## Net spin moments per atom of crystals that contain platinum

The following table contains calculated values of net spin moments per atom for 6 crystals that contain platinum. The calculations were carried out in GPAW with PBE. For the relaxation of the crystal structures, which was done before these calculations, PBEsol had been used. The mean atomic mass is not calculated in the same way as the other columns. It is obtained from the formula alone.

| crystal | net moment per atom (μB) | mean atomic mass (u) |
|---|---|---|
| FePt3B4 (Cm) | 0.0 | 85.54 |
| CePtSn (Pnma) | 0.1 | 151.30 |
| Fe3PtTe3Se (P3m1) | 0.6 | 103.05 |
| HfCo2Pt2 (I4/mmm) | 0.6 | 137.30 |
| CoNi8Pt3 (Pmmm) | 0.7 | 92.81 |
| Co2NiPt (Pmmm) | 1.1 | 92.91 |

For Co2NiPt, the net spin moment per atom is largest in the table, at 1.1 μB. For FePt3B4, it is smallest, at 0.0 μB. If the mean atomic mass and the net spin moment per atom of the crystals are compared, no clear pattern is found. If only the 3 crystals that contain cobalt are considered, a mean net spin moment per atom of 0.8 μB is obtained, compared with 0.2 μB for the remaining crystals.